Worked example on crystals of space group Pmmm that contain fluorine: lattice parameter a and lattice parameter b

Using SevenNet with SevenNet-l3i5, the lattice parameter a and lattice parameter b were calculated for each of 6 crystals of space group Pmmm that contain fluorine, and the table records the results.

| crystal | a (Å) | b (Å) |
|---|---|---|
| CdSiH3F3 | 3.54 | 3.6975 |
| Ti2Pb2N3F3 | 3.93 | 4.0048 |
| Sn2Pb2N3F3 | 3.92 | 4.2144 |
| Hf2Pb2N3F3 | 4.05 | 4.2205 |
| Zr2Pb2N3F3 | 4.06 | 4.2722 |
| TaNbO4F2 | 4.13 | 5.5163 |

The largest lattice parameter b in the table belonged to TaNbO4F2, at 5.5163 Å, while CdSiH3F3 had the smallest lattice parameter b, at 3.6975 Å. Crystals with a larger lattice parameter b mostly had a larger lattice parameter a as well, though the tendency was not strict. Comparing Sn2Pb2N3F3 with Ti2Pb2N3F3 gave a counterexample. The lattice parameter b of Sn2Pb2N3F3, 4.2144 Å, was larger than that of Ti2Pb2N3F3, 4.0048 Å, whereas its lattice parameter a, 3.92 Å, was smaller than the 3.93 Å found for Ti2Pb2N3F3.